Below are 11 crystals that contain arsenic. Their mean nearest-neighbour distance and density come from MACE-MPA-0 calculations carried out in MACE. The mean atomic mass is not a result of the calculations. It follows from the formula.

<table>
<tr><th>crystal</th><th>mean nearest-neighbour distance (Å)</th><th>density (g/cm³)</th><th>mean atomic mass (u)</th></tr>
<tr><td>Al2AsP (R3m)</td><td>2.4030</td><td>3.03</td><td>39.96</td></tr>
<tr><td>Y2Mg3As4 (P-43m)</td><td>2.7506</td><td>3.44</td><td>61.16</td></tr>
<tr><td>LiBeAs (P4/nmm)</td><td>2.4432</td><td>3.48</td><td>30.29</td></tr>
<tr><td>LiFeAs2O7 (C2)</td><td>1.7700</td><td>4.00</td><td>29.51</td></tr>
<tr><td>AlBAs2 (P-4m2)</td><td>2.2349</td><td>4.20</td><td>46.91</td></tr>
<tr><td>MgCdAs2O7 (C2)</td><td>1.7965</td><td>4.46</td><td>36.23</td></tr>
<tr><td>AlGa7As8 (P-4m2)</td><td>2.4817</td><td>4.90</td><td>69.65</td></tr>
<tr><td>Ga5As3N2 (C2)</td><td>2.1550</td><td>5.45</td><td>60.14</td></tr>
<tr><td>HoAs (rock salt)</td><td>2.8990</td><td>8.17</td><td>119.93</td></tr>
<tr><td>CrRuAs2 (Pmc2_1)</td><td>2.4527</td><td>8.27</td><td>75.73</td></tr>
<tr><td>TaAs (NiAs type)</td><td>2.6118</td><td>12.32</td><td>127.94</td></tr>
</table>

Among these crystals, LiFeAs2O7 has the smallest mean nearest-neighbour distance, 1.7700 Å, while that of HoAs is largest, 2.8990 Å. A higher mean atomic mass tends to go with a larger mean nearest-neighbour distance in this table. The tendency does not hold for Ga5As3N2 and LiBeAs. Although Ga5As3N2 has the higher mean atomic mass, 60.14 u compared with 30.29 u, its mean nearest-neighbour distance of 2.1550 Å is smaller than the 2.4432 Å of LiBeAs. Y2Mg3As4 and Ga5As3N2 show that a similar mean atomic mass need not mean a similar mean nearest-neighbour distance. The mean atomic masses are 61.16 u and 60.14 u, the mean nearest-neighbour distances 2.7506 Å and 2.1550 Å.